For each of 11 point defects in crystals that contain carbon, the following table gives the change in volume per atom and distance to the site's neighbours as calculated with CHGNet 0.3.0 in the chgnet package.

```
crystal     crystal structure                                                              defect  change in volume (%)  mean distance to neighbours (Å)
Zr2CS                P6_3/mmc                                                               25% N                -4.713                             2.42
LuNi2B2C               I4/mmm                                                               25% N                -0.790                             1.34
SiC                    P6_3mc                                                             12.5% P                -0.233                             1.87
Zr2AlC               P6_3/mmc                                                             12.5% B                 0.608                             2.36
HfTiCN                   R-3m                                                             12.5% B                 0.739                             2.28
TaSiC2                   P3m1                                                            11.1% Al                 0.825                             2.01
VGaC2                      Cm                                                               10% W                 1.266                             2.06
ZrTi2CN2                 P3m1                                                             12.5% B                 1.356                             2.22
Si3SnC4                   R3m  P-doped, −0.5% biaxial strain in the (111) plane, cell of 32 atoms                 1.695                             2.24
NbSiC2                 P6_3mc                                                              25% Ga                 2.329                             2.01
Ti2Ta2NbC5                R3m                                                               20% P                 8.884                             2.68
```

Here the distance to the site's neighbours and the change in volume per atom appear to be largely unrelated. The 3 crystals that contain titanium have a mean change in volume per atom of 3.660 %, compared with 0.123 % for the rest. Among these crystals, Ti2Ta2NbC5 with 20% P has the largest change in volume per atom, 8.884 %, and Zr2CS with 25% N the smallest change in volume per atom, -4.713 %.